## Table of surface energy, mean nearest-neighbour distance and band gap for films that contain arsenic

The table covers 7 films that contain arsenic. Its columns give the surface energy, mean nearest-neighbour distance and band gap. Every value comes from a calculation with PBE in VASP.

| crystal | crystal structure | film | surface energy (J/m²) | mean nearest-neighbour distance (Å) | band gap (eV) |
|---|---|---|---|---|---|
| InAs(010) | rock salt | 8.2 Å | 0.43 | 2.748 | 0.00 |
| Tl2Ag2AsCl(100) | Pmn2_1 | 9.2 Å | 0.16 | 2.681 | 0.55 |
| Al2In3Sb3As2(11-20) | R3m | 4.4 Å | 0.32 | 2.623 | 1.37 |
| In5SbAsP3(11-20) | R3m | 4.3 Å | 0.36 | 2.573 | 1.58 |
| Ga5Sb2As2P(100) | Imm2 | 6.3 Å | 0.54 | 2.484 | 0.34 |
| CaNi2As2(100) | I4/mmm | 8.2 Å | 0.90 | 2.447 | 0.00 |
| RbAsF6(11-20) | R-3 | 3.9 Å | 0.08 | 1.921 | 5.35 |

In most pairs of crystals, the one with the higher surface energy has the smaller band gap. In5SbAsP3(11-20) is an exception. Its surface energy is higher than that of Tl2Ag2AsCl(100), 0.36 J/m² against 0.16 J/m². Yet its band gap is larger, 1.58 eV against 0.55 eV.